For 6 crystals of space group P4/mmm, the table reports the Young's modulus and elastic constant C33. These are calculated values: MACE 0.3.16 was used with MACE-MPA-0 throughout.

```
crystal	Young's modulus (GPa)	C33 (GPa)
La2InCu	49.1	53
CoRu2Mo	350.8	385
AlInNi2	127.9	166
TiGaCo2	193.9	224
Al2Co6C	230.3	254
La2ScTiO6	224.2	326
```

The Young's modulus ranges from 49.1 GPa for La2InCu to 350.8 GPa for CoRu2Mo. Crystals with a higher Young's modulus mostly have a higher elastic constant C33 as well, though not in every case. Not every pair follows the trend. Al2Co6C, whose Young's modulus is higher than that of La2ScTiO6 (230.3 GPa versus 224.2 GPa), has an elastic constant C33 of 254 GPa, which is lower than the 326 GPa found for La2ScTiO6. Among the crystals, 3 contain cobalt. Their mean Young's modulus is 258.3 GPa, compared with 133.7 GPa for the others.